Using VASP at the r2SCAN+rVV10 level, we computed the volume per atom and density of 12 crystals of two elements. The table collects these results. Mind that the mean atomic mass was not calculated in the same sense as the other columns: it is fixed by the chemical formula.

| crystal | structure | volume per atom (Å³) | density (g/cm³) | mean atomic mass (u) |
|---|---|---|---|---|
| BBi | CsCl type | 18.96 | 9.6 | 110 |
| LaN | CsCl type | 15.69 | 8.1 | 76 |
| AlCo | CsCl type | 11.17 | 6.4 | 43 |
| Ga3Se | Cu3Au type | 20.31 | 5.9 | 72 |
| CdTe | wurtzite | 34.79 | 5.7 | 120 |
| InAs | zinc blende | 28.18 | 5.6 | 95 |
| GaAs | P6_3/mmc | 22.28 | 5.4 | 72 |
| MoS2 | P-6m2 | 19.77 | 4.5 | 53 |
| ZnS | wurtzite | 19.38 | 4.2 | 49 |
| Al2Ru | Pn-3m | 25.02 | 3.4 | 52 |
| AlN | wurtzite | 10.35 | 3.3 | 20 |
| AlN | zinc blende | 10.38 | 3.3 | 20 |

Compare the mean atomic mass with the density: where one is higher, the other is usually higher too. A counterexample is found in GaAs and AlCo: 72 u against 43 u in mean atomic mass, so GaAs has the higher mean atomic mass, but 5.4 g/cm³ against 6.4 g/cm³ in density, so its density is lower.

The lower density of GaAs comes from how much space its atoms occupy. Its volume per atom is 22.28 Å³, compared with 11.17 Å³ for AlCo, and this outweighs its heavier atoms. Because density is mean atomic mass over volume per atom, nothing more is needed to explain the result. The 4 crystals that contain aluminium have a mean density of 4.1 g/cm³, the others one of 6.1 g/cm³.